## Computed distance to the site's neighbours, substitution energy and change in volume per atom for bismuth-doped crystals

The table lists the distance to the site's neighbours, substitution energy and change in volume per atom of 9 bismuth-doped crystals, which we calculate with LDA in the unnamed plane-wave code.

| crystal | crystal structure | defect | mean distance to neighbours (Å) | substitution energy (eV) | change in volume (%) |
|---|---|---|---|---|---|
| ZrSiGe2O8 | C2/m | Bi-doped, cell of 48 atoms | 2.149 | 8.454 | 1.2 |
| TaNb2C3 | Immm | Bi-doped, +2% biaxial strain in the (001) plane, cell of 30 atoms | 2.338 | 7.063 | 1.4 |
| Nb2CN | R-3m | Bi-doped, cell of 28 atoms | 2.342 | 6.810 | 3.3 |
| MoN | P6_3/mmc | Bi-doped, cell of 32 atoms | 2.356 | 6.718 | 3.8 |
| TaSe2 | P6_3/mmc | Bi-doped, cell of 24 atoms | 2.795 | 3.613 | 3.8 |
| PdPtSi2 | Pmc2_1 | Bi-doped, cell of 32 atoms | 2.766 | 2.157 | 3.2 |
| ZnCdTeSe | R3m | Bi-doped, cell of 28 atoms | 2.947 | 1.529 | 2.9 |
| Si3Ge4Sn | P3m1 | Bi-doped, cell of 32 atoms | 2.749 | 1.189 | 2.1 |
| Si4GeSn3 | P-43m | Bi-doped, cell of 32 atoms | 2.713 | 1.162 | 2.5 |

The highest substitution energy belongs to Bi-doped ZrSiGe2O8, with 8.454 eV. At the other end, the substitution energy of Bi-doped Si4GeSn3 is lowest, with 1.162 eV. A larger distance to the site's neighbours largely goes together with a lower substitution energy, though not for every pair of crystals. The tendency does not hold for Bi-doped TaSe2 and Bi-doped Si4GeSn3. With a distance to the site's neighbours of 2.795 Å, Bi-doped TaSe2 exceeds Bi-doped Si4GeSn3 (2.713 Å) in this respect, but its substitution energy of 3.613 eV is higher than that of Bi-doped Si4GeSn3, which is 1.162 eV.